This table holds calculated formation energy, mean nearest-neighbour distance and density for 14 crystals of three elements. I ran the calculations in UPET at the PET-OMAD-S level.

```
crystal            formation energy (eV/atom)  mean nearest-neighbour distance (Å)  density (g/cm³)
Ca2AuN (Cmcm)                           -0.84                                2.488              6.3
V5PbB2 (I4/mcm)                         -0.27                                2.209              7.9
La4BiSb3 (Pm-3m)                        -1.02                                3.257              6.8
Zr3HfSi4 (Pm)                           -1.00                                2.583              6.8
AlIn2N3 (Cmc2_1)                        -0.50                                1.982              6.1
Ga2InAs3 (Cmc2_1)                       -0.25                                2.482              5.4
Mg3BeSe4 (P-43m)                        -1.07                                2.378              3.5
WMoN2 (P6_3/mmc)                        -0.46                                2.161             12.9
GaInSb2 (P3m1)                          -0.08                                2.698              5.6
Cd5SeS4 (R3m)                           -0.62                                2.532              5.0
HfAlPd2 (I4/mmm)                        -0.83                                2.751             10.8
LuScN2 (C2/m)                           -1.84                                2.261              8.6
ScAuSi (P-6m2)                          -0.84                                2.595              8.7
HfSi6C7 (R3m)                           -0.16                                1.906              4.6
```

Knowing the density of a crystal in this table tells little about its formation energy.